This table reports calculated distance to the site's neighbours and change in volume per atom for 11 oxygen-doped crystals. The calculations used PBE in Quantum ESPRESSO 7.5.

| crystal | crystal structure | defect | mean distance to neighbours (Å) | change in volume (%) |
|---|---|---|---|---|
| LiHF2 | R-3m | O-doped, cell of 32 atoms | 1.0405 | 0.7 |
| InBF4 | Pnma | O-doped, cell of 24 atoms | 1.4339 | 0.9 |
| Si3Ge3N8 | Pm | O-doped, cell of 28 atoms | 1.8817 | 1.9 |
| Ge3N4 | I-43d | O-doped, cell of 28 atoms | 1.9552 | 2.0 |
| Ti2N | I4_1/amd | O-doped, cell of 30 atoms | 2.0893 | -0.2 |
| AlGa2In3N6 | P3m1 | O-doped, cell of 48 atoms | 2.1404 | 0.4 |
| ScAl2N3 | P-3m1 | O-doped, cell of 36 atoms | 2.1527 | -0.2 |
| AlGa5P3N3 | P3m1 | O-doped, cell of 36 atoms | 2.2256 | 2.3 |
| Zr2HfTiN4 | R3m | O-doped, cell of 32 atoms | 2.3188 | 0.3 |
| Y2ScInN4 | Pmmm | O-doped, cell of 32 atoms | 2.4852 | 0.8 |
| Cs4HI2F | Cmmm | O-doped, cell of 32 atoms | 3.0339 | 0.5 |

The smallest distance to the site's neighbours in the table is that of O-doped LiHF2 (1.0405 Å), and the largest distance to the site's neighbours is that of O-doped Cs4HI2F (3.0339 Å). No clear relation between change in volume per atom and distance to the site's neighbours is apparent in this table.